For 11 crystals of space group R-3m, the table gives the effective hole mass, mean nearest-neighbour distance and density as calculated with rev-vdW-DF2. The calculations were run in VASP.

```json
[
  {"crystal": "GeBi2Sb2I2", "hole mass (mₑ)": 0.1, "mean nearest-neighbour distance (Å)": 3.1052, "density (g/cm³)": 6.99},
  {"crystal": "Tl2O", "hole mass (mₑ)": 0.2, "mean nearest-neighbour distance (Å)": 2.5526, "density (g/cm³)": 10.08},
  {"crystal": "MnBi2Te4", "hole mass (mₑ)": 0.3, "mean nearest-neighbour distance (Å)": 2.9950, "density (g/cm³)": 7.39},
  {"crystal": "GeSnI2F2", "hole mass (mₑ)": 0.5, "mean nearest-neighbour distance (Å)": 2.7718, "density (g/cm³)": 5.33},
  {"crystal": "SrGeI2F2", "hole mass (mₑ)": 0.7, "mean nearest-neighbour distance (Å)": 2.8131, "density (g/cm³)": 4.73},
  {"crystal": "ZnI2", "hole mass (mₑ)": 0.7, "mean nearest-neighbour distance (Å)": 2.8547, "density (g/cm³)": 5.50},
  {"crystal": "ZrNCl", "hole mass (mₑ)": 0.9, "mean nearest-neighbour distance (Å)": 2.3397, "density (g/cm³)": 4.49},
  {"crystal": "NiBr2", "hole mass (mₑ)": 0.9, "mean nearest-neighbour distance (Å)": 2.5331, "density (g/cm³)": 5.20},
  {"crystal": "GePbI2Br2", "hole mass (mₑ)": 1.3, "mean nearest-neighbour distance (Å)": 3.0500, "density (g/cm³)": 5.41},
  {"crystal": "SnPbCl4", "hole mass (mₑ)": 2.4, "mean nearest-neighbour distance (Å)": 2.9004, "density (g/cm³)": 4.31},
  {"crystal": "HfCdCl6", "hole mass (mₑ)": 3.8, "mean nearest-neighbour distance (Å)": 2.4870, "density (g/cm³)": 3.01}
]
```

- Of all the crystals here, HfCdCl6 has the largest effective hole mass (3.8 mₑ), while GeBi2Sb2I2 has the smallest (0.1 mₑ).
- Looking down the columns, the crystals with the larger effective hole mass usually have the lower density.
- This does not hold for GePbI2Br2 and SrGeI2F2. Although GePbI2Br2 has a larger effective hole mass, 1.3 mₑ against 0.7 mₑ, its density of 5.41 g/cm³ is higher than the 4.73 g/cm³ of SrGeI2F2.
- If you separate the 3 crystals that contain chlorine from the others, the mean effective hole mass comes to 2.4 mₑ for them and 0.6 mₑ for the rest.

These results don't settle whether the crystals can be made. Some of them exist only on paper.